This record gives calculated density, band gap and effective hole mass for 9 crystals of space group Cm that contain sulfur. The calculations were run in VASP 6.6.1 with PBEsol.

| crystal | density (g/cm³) | band gap (eV) | hole mass (mₑ) |
|---|---|---|---|
| Mg8TeSeS6 | 2.55 | 1.756 | 0.549 |
| Mg5TeSe3S | 4.14 | 1.536 | 0.669 |
| Mg3Zn6Cd3Se4S8 | 4.24 | 1.380 | 0.455 |
| Be6Te5S | 4.86 | 1.699 | 0.307 |
| MgCd4HgS6 | 4.89 | 1.023 | 0.346 |
| Mg2ZnCdSe2S2 | 4.90 | 0.515 | 0.592 |
| Zn4TeSe2S | 5.25 | 0.776 | 0.229 |
| ZnCd3TeSe2S | 5.50 | 0.535 | 0.171 |
| Cd3Pb9Te6SeS5 | 7.91 | 0.494 | 0.265 |

- The largest effective hole mass in the table belonged to Mg5TeSe3S, at 0.669 mₑ, and the smallest to ZnCd3TeSe2S, at 0.171 mₑ.
- Crystals with a larger effective hole mass generally had a lower density.
- The trend did not hold for Mg2ZnCdSe2S2 compared with Mg3Zn6Cd3Se4S8. Although Mg2ZnCdSe2S2 had the larger effective hole mass (0.592 mₑ versus 0.455 mₑ), its density (4.90 g/cm³) was higher than that of Mg3Zn6Cd3Se4S8 (4.24 g/cm³).

The PBEsol band gaps were expected to be somewhat smaller than measured ones, as is usual for this method.